### Table: change in volume per atom and distance to the site's neighbours of point defects in crystals that contain selenium

The following table covers 18 point defects in crystals that contain selenium. It shows their calculated change in volume per atom and distance to the site's neighbours, obtained with MACE-MPA-0+D3(BJ) in MACE.

```json
[
  {"crystal": "Ga4Se3S", "crystal structure": "P3m1", "defect": "25% Zn, +2% biaxial strain in the (0001) plane", "change in volume (%)": -4.52, "mean distance to neighbours (Å)": 2.37},
  {"crystal": "GeSnSe4", "crystal structure": "I-4", "defect": "20% Al", "change in volume (%)": -2.62, "mean distance to neighbours (Å)": 2.40},
  {"crystal": "Ga3Te2Se", "crystal structure": "Cm", "defect": "12.5% As", "change in volume (%)": -1.41, "mean distance to neighbours (Å)": 2.46},
  {"crystal": "W2SeS3", "crystal structure": "Cm", "defect": "As-doped, cell of 36 atoms", "change in volume (%)": 0.33, "mean distance to neighbours (Å)": 2.53},
  {"crystal": "W3MoSe8", "crystal structure": "P-6m2", "defect": "As-doped, cell of 36 atoms", "change in volume (%)": -0.37, "mean distance to neighbours (Å)": 2.54},
  {"crystal": "Hg5Te3Se2", "crystal structure": "Imm2", "defect": "10% Al", "change in volume (%)": -1.01, "mean distance to neighbours (Å)": 2.54},
  {"crystal": "Zn2TeSe", "crystal structure": "Pm", "defect": "Sb-doped, cell of 24 atoms", "change in volume (%)": -0.20, "mean distance to neighbours (Å)": 2.56},
  {"crystal": "Cu2ZnSnSe4", "crystal structure": "I-4", "defect": "In-doped, cell of 32 atoms", "change in volume (%)": 0.07, "mean distance to neighbours (Å)": 2.60},
  {"crystal": "In2TeSe", "crystal structure": "R3m", "defect": "12.5% Zn, −4.5% biaxial strain in the (0001) plane", "change in volume (%)": -1.70, "mean distance to neighbours (Å)": 2.64},
  {"crystal": "Mo2TeSe3", "crystal structure": "P3m1", "defect": "Br-doped, cell of 24 atoms", "change in volume (%)": 1.22, "mean distance to neighbours (Å)": 2.66},
  {"crystal": "MoSeS", "crystal structure": "R3m", "defect": "8.33% Sb", "change in volume (%)": 0.84, "mean distance to neighbours (Å)": 2.74},
  {"crystal": "Ga3InTeSe3", "crystal structure": "P3m1", "defect": "I-doped, cell of 32 atoms", "change in volume (%)": -0.22, "mean distance to neighbours (Å)": 2.74},
  {"crystal": "Ga4TeSe3", "crystal structure": "P3m1", "defect": "I-doped, +2.4% biaxial strain in the (0001) plane, cell of 32 atoms", "change in volume (%)": 0.32, "mean distance to neighbours (Å)": 2.76},
  {"crystal": "Cd3SeS2", "crystal structure": "Imm2", "defect": "Te-doped, cell of 30 atoms", "change in volume (%)": 2.13, "mean distance to neighbours (Å)": 2.78},
  {"crystal": "SbAs3Te3Se3", "crystal structure": "P1", "defect": "Hf-doped, cell of 30 atoms", "change in volume (%)": 2.04, "mean distance to neighbours (Å)": 2.79},
  {"crystal": "Mo2Se3S", "crystal structure": "P3m1", "defect": "25% In, −0.75% biaxial strain in the (0001) plane", "change in volume (%)": 0.72, "mean distance to neighbours (Å)": 2.82},
  {"crystal": "In4Te2SeS", "crystal structure": "P3m1", "defect": "25% Bi, −3% biaxial strain in the (0001) plane", "change in volume (%)": 0.84, "mean distance to neighbours (Å)": 2.95},
  {"crystal": "Bi2Se3", "crystal structure": "R-3m", "defect": "4.76% Cl", "change in volume (%)": 0.56, "mean distance to neighbours (Å)": 3.14}
]
```

Most crystals with a larger change in volume per atom also have a larger distance to the site's neighbours. This is a tendency, not a strict rule. As-doped W2SeS3 and In2TeSe with 12.5% Zn go against this tendency. As-doped W2SeS3 has the larger change in volume per atom of the two (0.33 % and -1.70 %), but its distance to the site's neighbours of 2.53 Å is smaller than that of In2TeSe with 12.5% Zn, which is 2.64 Å. The distance to the site's neighbours is largest for Bi2Se3 with 4.76% Cl (3.14 Å) and smallest for Ga4Se3S with 25% Zn (2.37 Å).